Table of maximum gap near the Fermi level, change in volume per atom and distance to the site's neighbours for point defects in crystals that contain zinc

Using the unnamed code with HSE06, I obtained maximum gap near the Fermi level, change in volume per atom and distance to the site's neighbours for 15 point defects in crystals that contain zinc. These are listed in the table.

| crystal | crystal structure | defect | max. gap near the Fermi level (eV) | change in volume (%) | mean distance to neighbours (Å) |
|---|---|---|---|---|---|
| Mg2ZnSe2S | Cmc2_1 | Te-doped, cell of 48 atoms | 3.399 | 1.00 | 2.716 |
| ZnSnP2 | I-42d | 10% In | 1.512 | 1.72 | 2.546 |
| Ca3Zn2Cu2P4 | P-3m1 | Sb-doped, cell of 33 atoms | 0.611 | 2.70 | 2.528 |
| ZnCu2SiS4 | Pmn2_1 | Cd-doped, cell of 32 atoms | 2.561 | 1.59 | 2.527 |
| ZnS | P6_3mc | 16.7% Hg | 1.991 | 4.59 | 2.511 |
| Zn5Be2Se3S4 | R3m | Sb-doped, cell of 42 atoms | 1.717 | 1.06 | 2.488 |
| ZnTe | zinc blende | Be-doped, cell of 32 atoms | 2.280 | -1.60 | 2.481 |
| ZnHg3Se2S2 | Pmm2 | P-doped, cell of 32 atoms | 0.389 | -0.17 | 2.453 |
| ZnGa2S4 | P-42m | P-doped, cell of 28 atoms | 1.779 | 0.89 | 2.340 |
| Cu2ZnSnS4 | I-4 | Ni-doped, cell of 32 atoms | 0.722 | -0.75 | 2.295 |
| ZnCN2 | I-42d | Hg-doped, cell of 48 atoms | 4.139 | 2.26 | 2.257 |
| Zn3N2 | Ia-3 | O-doped, cell of 40 atoms | 0.627 | 1.07 | 2.214 |
| ZnGeO3 | R3c | P-doped, cell of 40 atoms | 1.899 | 4.45 | 2.197 |
| ZnGa2O4 | spinel | As-doped, cell of 28 atoms | 2.144 | 2.43 | 2.118 |
| ZnO | R3m | 6.25% N | 1.895 | 0.01 | 1.953 |

I find the largest maximum gap near the Fermi level for Hg-doped ZnCN2 (4.139 eV) and the smallest for P-doped ZnHg3Se2S2 (0.389 eV). Within this set, the maximum gap near the Fermi level does not follow the change in volume per atom in any recognizable manner.